# Table of outward shift of the neighbours and maximum shift of a host atom for point defects in crystals that contain cobalt

Below are calculated outward shift of the neighbours and maximum shift of a host atom for 10 point defects in crystals that contain cobalt. The values come from MACE-MPA-0 calculations run in MACE.

```
crystal    crystal structure                                             defect  mean outward shift of neighbours (Å)  max. shift of a host atom (Å)
CoNiB2                  Amm2          B vacancy (site 2 of 2), cell of 23 atoms                                 -0.05                          0.075
Al2CoRh               P4/mmm                       Al vacancy, cell of 31 atoms                                 -0.02                          0.071
TiAl2Co3                Pmma         Al vacancy (site 1 of 2), cell of 23 atoms                                 -0.01                          0.055
Ga5Fe3Co8               R-3m  Ga-on-Fe antisite (site 1 of 2), cell of 48 atoms                                  0.00                          0.024
FeCo               CsCl type                Co-on-Fe antisite, cell of 32 atoms                                  0.01                          0.013
CoAs                    Pnma                Co-on-As antisite, cell of 32 atoms                                  0.02                          0.108
CoNi2TeO6                 R3  Te-on-Ni antisite (site 1 of 2), cell of 40 atoms                                  0.06                          0.243
CoSbS                  P2_13                       Sb vacancy, cell of 23 atoms                                  0.16                          0.201
YCo3B2                P6/mmm                 Co-on-B antisite, cell of 36 atoms                                  0.20                          0.277
MgCoGeO4                Imma                       Ge vacancy, cell of 27 atoms                                  0.29                          0.459
```

In the table, the B vacancy in CoNiB2 has the smallest outward shift of the neighbours, -0.05 Å, and the Ge vacancy in MgCoGeO4 the largest, 0.29 Å. A larger outward shift of the neighbours mostly goes with a larger maximum shift of a host atom. The Co-on-Fe antisite in FeCo has a larger outward shift of the neighbours than the B vacancy in CoNiB2, 0.01 Å against -0.05 Å, but a smaller maximum shift of a host atom, 0.013 Å against 0.075 Å. This runs against the trend.